Calculated Debye temperature and bulk modulus for crystals of two elements

Calculated values of Debye temperature and bulk modulus for 7 crystals of two elements follow. Method: PW91, program: VASP 6.6.1.

```
crystal,elastic Debye temperature (K),bulk modulus (GPa)
Bi5Sb3 (R3m),143,32.7
GeSe (R3m),248,37.3
CuCl (zinc blende),199,50.1
CdS (zinc blende),219,54.5
FeNi3 (Cu3Au type),491,195.5
Ni3Si (Cu3Au type),539,210.2
TiRu (CsCl type),482,214.7
```

- Where the bulk modulus is higher, the Debye temperature is usually higher too.
- Compare CuCl with GeSe: bulk modulus 50.1 GPa and 37.3 GPa, Debye temperature 199 K and 248 K. Here the higher bulk modulus comes with the lower Debye temperature.
- The bulk modulus ranges from 32.7 GPa for Bi5Sb3 to 214.7 GPa for TiRu.